Here we look at 14 crystals of space group Pnma. Their minimum direct gaps were calculated with LAK, using VASP 6.6.1, and are collected in the table. The structures were not relaxed with the same method: that step was done earlier with r2SCAN. No calculation is needed for the mean atomic mass, which is determined by the formula alone.

| crystal | minimum direct gap (eV) | mean atomic mass (u) |
|---|---|---|
| BaO2 | 4.153 | 56 |
| TlPbCl3 | 3.647 | 104 |
| PbHBrO | 3.854 | 76 |
| TlAgSe | 1.143 | 130 |
| LaAsTe | 0.343 | 114 |
| MgGeO3 | 4.197 | 29 |
| LaLuO3 | 4.997 | 72 |
| Ba2CdS3 | 2.831 | 81 |
| BiSI | 2.401 | 123 |
| FeSb2S4 | 1.243 | 61 |
| TiO2 | 3.924 | 27 |
| TlAgTe | 1.102 | 147 |
| TaTlS3 | 0.935 | 96 |
| BaCl2 | 5.667 | 69 |

- In this set, no crystal has a minimum direct gap above that of BaCl2 (5.667 eV), and none has one below that of LaAsTe (0.343 eV).
- Crystals with a larger minimum direct gap mostly have a lower mean atomic mass.
- A case that runs against it is BaCl2, whose minimum direct gap of 5.667 eV exceeds the 3.924 eV of TiO2, while its mean atomic mass of 69 u is higher than the value for TiO2, 27 u.
- Another exception is found when we compare TlPbCl3 with FeSb2S4. The minimum direct gap of TlPbCl3 is larger, 3.647 eV against 1.243 eV, but its mean atomic mass is higher: 104 u for TlPbCl3 and 61 u for FeSb2S4.
- If we separate the 5 crystals that contain oxygen from the rest, the mean minimum direct gap is 4.225 eV for the first group and 2.146 eV for the second.
- PbHBrO and TiO2 have nearly the same minimum direct gap (3.854 eV and 3.924 eV), but clearly different mean atomic masses (76 u and 27 u).